For 17 films that contain nitrogen, the work function and density of states near the Fermi level were calculated in Quantum ESPRESSO 7.5 with PBEsol, and the table collects the results.

| crystal | crystal structure | film | work function (eV) | DOS within 0.2 eV of the Fermi level (states/eV per atom) |
|---|---|---|---|---|
| Hf2CN(11-20) | R-3m | 9.7 Å | 3.4 | 0.38 |
| ZrHfCN(010) | P2_1/m | 9.7 Å | 3.3 | 0.38 |
| Ti2CrN3(001) | Immm | 17.5 Å | 3.5 | 0.38 |
| Ag3NO3(010) | – | 9 Å, N at the surface | 5.5 | 0.41 |
| Ta2WN3(10-10) | P-62m | 17.9 Å | 4.7 | 0.42 |
| Zr2Ti2C3N(11-20) | R-3m | 4.7 Å | 3.7 | 0.43 |
| Cu2NCl(100) | C2 | 7.1 Å | 5.5 | 0.44 |
| Ti2CN(11-20) | R-3m | 9.0 Å | 3.7 | 0.45 |
| Ti2NbCN2(001) | Immm | 9.1 Å | 3.2 | 0.47 |
| Nb2CN(10-10) | P-3m1 | 7.8 Å | 3.7 | 0.48 |
| Nb2CrCN2(001) | Immm | 18.4 Å | 3.5 | 0.48 |
| ZrHfTi2N4(100) | I4/mmm | 8.8 Å | 2.4 | 0.48 |
| TaN(11-20) | – | 9 Å, Ta at the surface | 4.5 | 0.50 |
| NbN(11-20) | – | 7 Å, Nb at the surface | 4.1 | 0.55 |
| MoN(10-10) | NiAs type | 10.0 Å | 4.3 | 0.75 |
| WMoN(11-20) | R3m | 7.2 Å | 4.3 | 0.80 |
| Ti2N(11-20) | R-3m | 6.0 Å | 3.3 | 1.04 |

For the crystals that contain hafnium, 3 in all, the mean work function came to 3.0 eV. The others averaged 4.1 eV. In this set, the work function did not follow the density of states near the Fermi level in any recognisable pattern.